Calculations with LDA in CP2K 2026.2 gave ionisation energy, minimum direct gap and electron affinity for 11 films that contain tin, as tabulated below. Geometries come from an earlier relaxation with PBE.

| crystal | crystal structure | film | ionisation energy (eV) | minimum direct gap (eV) | electron affinity (eV) |
|---|---|---|---|---|---|
| SiSn(11-20) | P3m1 | 4.3 Å, H-capped | 5.102 | 1.91 | 3.249 |
| Si2Ge3Sn(11-20) | P3m1 | 8.2 Å, H-capped | 4.403 | 1.17 | 3.378 |
| GeSnN2(010) | Ima2 | 7.8 Å | 5.056 | 1.96 | 3.803 |
| CdSnTe3(11-20) | R3m | 4.4 Å | 5.248 | 1.13 | 4.226 |
| MgSn2O3(010) | P2_1/m | 8.0 Å | 4.980 | 1.50 | 3.569 |
| TiSnS4(110) | Imma | 7.6 Å | 6.304 | 0.51 | 5.797 |
| GeSnO4(100) | P-42_1m | 9.3 Å | 8.220 | 1.21 | 7.015 |
| Mg2Zn3SnSe3S3(10-10) | P31m | 6.0 Å | 5.054 | 1.46 | 3.752 |
| SiGe2Sn(11-20) | R3m | 4.2 Å, H-capped | 4.909 | 2.01 | 3.074 |
| CdSn2Te2Se(010) | P2_1/m | 8.8 Å | 4.996 | 0.97 | 4.385 |
| Cd2SnTe3(100) | I4/mmm | 4.4 Å | 5.270 | 0.96 | 4.306 |

At the top of the minimum direct gap range is SiGe2Sn(11-20) with 2.01 eV. At the bottom is TiSnS4(110) with 0.51 eV. Crystals with a larger minimum direct gap mostly have a smaller electron affinity.

GeSnN2(010) and Si2Ge3Sn(11-20) do not fit this pattern. Minimum direct gap is larger for GeSnN2(010) (1.96 eV against 1.17 eV), while its electron affinity is larger (3.803 eV against 3.378 eV). Averaged over the 3 crystals that contain silicon, minimum direct gap is 1.70 eV. Over the other crystals it is 1.21 eV.